## Calculated densities of states near the Fermi level for crystals that contain tellurium

Using VASP 6.6.1 at the r2SCAN+rVV10 level, we calculated the densities of states near the Fermi level of 14 crystals that contain tellurium. The values are listed below. Before these calculations, all structures were relaxed using PBE+D3(BJ). No calculation was needed for the mean atomic mass, which is obtained from the formula.

```
crystal            DOS within 0.2 eV of the Fermi level (states/eV per atom)  mean atomic mass (u)
RhTe2 (CdI2 type)                                                       0.50                   119
ZrHfNbTe6 (P3m1)                                                        0.45                   125
TiTaTe2S2 (C2/m)                                                        0.53                    91
NbReTe2S2 (P-6m2)                                                       0.98                   100
NbWTe2Se2 (P3m1)                                                        0.53                   115
NbWTe4 (Cm)                                                             0.45                   131
HfPtTe2Se2 (Pm)                                                         0.20                   131
TaTeS (P-6m2)                                                           1.10                   114
TaTe2 (CdI2 type)                                                       0.54                   145
SnTeS (P-6m2)                                                           0.39                    93
ReWTe2Se2 (P3m1)                                                        0.50                   131
PtTe (R-3m)                                                             0.46                   161
GaAsTeSe2 (R3m)                                                         0.11                    86
AlGaTeSe2 (R3m)                                                         0.23                    76
```

Knowing the density of states near the Fermi level of a crystal in this table tells us little about its mean atomic mass.